Table of minimum direct gaps for crystals of space group C2/m

Calculations with r2SCAN in GPAW gave the minimum direct gaps of the 17 crystals of space group C2/m shown below. Unlike the other columns, the mean atomic mass requires no calculation, only the formula.

| crystal | minimum direct gap (eV) | mean atomic mass (u) |
|---|---|---|
| Cd4SeS3 | 0.4 | 78.1 |
| YCu3Bi2O6 | 1.9 | 66.1 |
| CdCu2SnO4 | 0.7 | 52.8 |
| TaNbO5 | 2.3 | 50.6 |
| Y6ScInN8 | 1.1 | 50.3 |
| YAlIn2N4 | 1.9 | 50.2 |
| Ag2CO3 | 0.8 | 46.0 |
| TaAlO4 | 4.9 | 45.3 |
| HfTiGe2O8 | 1.9 | 41.6 |
| ZrHfTi2O8 | 2.6 | 41.1 |
| YAlN2 | 2.1 | 36.0 |
| Y2Si2O7 | 5.5 | 31.5 |
| Sc2Ti2O7 | 4.3 | 27.1 |
| YAl3O6 | 5.4 | 26.6 |
| Sc2Si2O7 | 5.1 | 23.5 |
| CaC2 | 3.1 | 21.4 |
| NaN3 | 4.9 | 16.3 |

The minimum direct gap and the mean atomic mass broadly move in opposite directions across the table. An exception is Y2Si2O7. With a larger minimum direct gap than CaC2 (5.5 eV and 3.1 eV), it has the higher mean atomic mass (31.5 u and 21.4 u). Another case concerns YCu3Bi2O6 and Ag2CO3. The minimum direct gap is larger for YCu3Bi2O6 (1.9 eV versus 0.8 eV), and yet the mean atomic mass of YCu3Bi2O6 (66.1 u) is higher than that of Ag2CO3 (46.0 u). The largest minimum direct gap in the table belongs to Y2Si2O7 (5.5 eV), the smallest to Cd4SeS3 (0.4 eV).